**Computed defect formation energy, density of states near the Fermi level and maximum shift of a host atom for hydrogen interstitials**

We calculate defect formation energy, density of states near the Fermi level and maximum shift of a host atom for 9 hydrogen interstitials with PBE+D3(BJ), running the unnamed code, and list the results below.

| crystal | crystal structure | defect | defect formation energy (eV) | DOS within 0.4 eV of the Fermi level (states/eV per atom) | max. shift of a host atom (Å) |
|---|---|---|---|---|---|
| SnO | P4/nmm | H interstitial, −0.75% biaxial strain in the (001) plane, cell of 33 atoms | 1.231 | 0.07 | 0.481 |
| Pt3Se4S2 | P-3m1 | H interstitial, cell of 37 atoms | 0.605 | 0.25 | 0.458 |
| W3MoTe4S4 | Pm | H interstitial, cell of 25 atoms | 0.734 | 0.31 | 0.224 |
| W2Te3Se | Pm | H interstitial, cell of 25 atoms | 0.588 | 0.32 | 0.096 |
| WMoTe4 | P2_1/m | H interstitial, cell of 25 atoms | 0.427 | 0.34 | 0.161 |
| MoTe2 | P2_1/m | H interstitial, cell of 25 atoms | 0.481 | 0.39 | 0.131 |
| PtTe2 | CdI2 type | H interstitial, cell of 28 atoms | 0.942 | 0.39 | 0.423 |
| TiCl3 | R-3 | H interstitial, cell of 33 atoms | 0.541 | 0.47 | 0.319 |
| Nb2TeS3 | Pmn2_1 | H interstitial, cell of 25 atoms | -0.493 | 0.58 | 0.146 |

The density of states near the Fermi level and the defect formation energy tend to move in opposite directions: a higher density of states near the Fermi level usually comes with a lower defect formation energy. Not every pair follows the pattern. For the H interstitial in PtTe2 and the H interstitial in W2Te3Se, the densities of states near the Fermi level are 0.39 states/eV per atom and 0.32 states/eV per atom, so the H interstitial in PtTe2 has the higher density of states near the Fermi level, yet the defect formation energies are 0.942 eV and 0.588 eV, and the defect formation energy of the H interstitial in PtTe2 is the higher one. The comparison of the H interstitial in TiCl3 with the H interstitial in WMoTe4 yields a further exception. Here the H interstitial in TiCl3 shows the higher density of states near the Fermi level, 0.47 states/eV per atom against 0.34 states/eV per atom for the H interstitial in WMoTe4, and still its defect formation energy is higher, namely 0.541 eV rather than 0.427 eV. For the 6 entries that contain tellurium, the mean density of states near the Fermi level comes to 0.39 states/eV per atom. The other entries give 0.26 states/eV per atom. Each defect is neutral, and its energy counts atoms exchanged with the pure elements.